**Films with (010) faces: work function and density of states near the Fermi level**

The following table gives calculated values of work function and density of states near the Fermi level for 9 films with (010) faces. All values were obtained with optB88-vdW in VASP 6.6.1. These calculations start from structures that had already been relaxed with PBEsol.

| crystal | crystal structure | film | work function (eV) | DOS within 0.2 eV of the Fermi level (states/eV per atom) |
|---|---|---|---|---|
| Fe3Co5Ru2(010) | – | 10 Å, Ru at the surface | 5.322 | 1.328 |
| FeCo(010) | – | 10 Å, Fe at the surface | 5.176 | 0.984 |
| PtIrSi2(010) | P2_1/m | 7.1 Å | 5.106 | 0.456 |
| PdPtGe2(010) | Pmc2_1 | 18.4 Å | 4.974 | 0.434 |
| Nb2AsP(010) | Imm2 | 6.8 Å | 4.839 | 0.646 |
| CuIrGe2(010) | Pnnm | 9.8 Å | 4.705 | 0.557 |
| Ni2SiGe(010) | Pmc2_1 | 16.9 Å | 4.643 | 0.421 |
| CuAuSn2(010) | Pnnm | 14.6 Å | 4.538 | 0.406 |
| Ta2VC3(010) | Immm | 4.4 Å | 3.815 | 0.456 |

A higher density of states near the Fermi level is, for the most part, accompanied by a larger work function. Nb2AsP(010) departs from this tendency. Its density of states near the Fermi level is higher than that of PtIrSi2(010) (0.646 states/eV per atom against 0.456 states/eV per atom), yet its work function is smaller (4.839 eV against 5.106 eV). Fe3Co5Ru2(010) stands at the upper end of the range, with a density of states near the Fermi level of 1.328 states/eV per atom, and CuAuSn2(010) at the lower end, with 0.406 states/eV per atom.